This table covers 6 point defects in crystals that contain sulfur. Listed are gap between filled and empty levels, maximum shift of a host atom and defect formation energy, calculated at the PBE level with GPAW.

<table>
<tr><th>crystal</th><th>crystal structure</th><th>defect</th><th>gap between filled and empty levels (eV)</th><th>max. shift of a host atom (Å)</th><th>defect formation energy (eV)</th></tr>
<tr><td>HfAg2WS6</td><td>R3</td><td>Li interstitial, cell of 31 atoms</td><td>0.000</td><td>0.30</td><td>-1.80</td></tr>
<tr><td>As4Se3S3</td><td>–</td><td>As-on-S antisite (site 2 of 3), sheet, cell of 30 atoms</td><td>0.000</td><td>0.13</td><td>1.12</td></tr>
<tr><td>Mg2SnPb3S6</td><td>P3m1</td><td>S interstitial, cell of 37 atoms</td><td>0.026</td><td>0.82</td><td>1.04</td></tr>
<tr><td>Pb2SeS</td><td>R-3m</td><td>Se-on-Pb antisite, cell of 28 atoms</td><td>0.486</td><td>0.16</td><td>2.22</td></tr>
<tr><td>NaInSO</td><td>Pmm2</td><td>In-on-Na antisite, cell of 32 atoms</td><td>0.542</td><td>0.08</td><td>1.57</td></tr>
<tr><td>ZnCdHgS3</td><td>P3m1</td><td>Cd-on-Hg antisite, cell of 24 atoms</td><td>0.662</td><td>0.04</td><td>-0.98</td></tr>
</table>

Crystals with a larger gap between filled and empty levels mostly have a smaller maximum shift of a host atom. The S interstitial in Mg2SnPb3S6 and the As-on-S antisite in As4Se3S3 run against this tendency. The S interstitial in Mg2SnPb3S6 has the larger gap between filled and empty levels, 0.026 eV against 0.000 eV, yet its maximum shift of a host atom is larger: 0.82 Å against 0.13 Å. Of all entries, the S interstitial in Mg2SnPb3S6 shows the largest maximum shift of a host atom and the Cd-on-Hg antisite in ZnCdHgS3 the smallest: 0.82 Å against 0.04 Å. Only neutral defects are considered. The atoms involved are exchanged with the pure elements.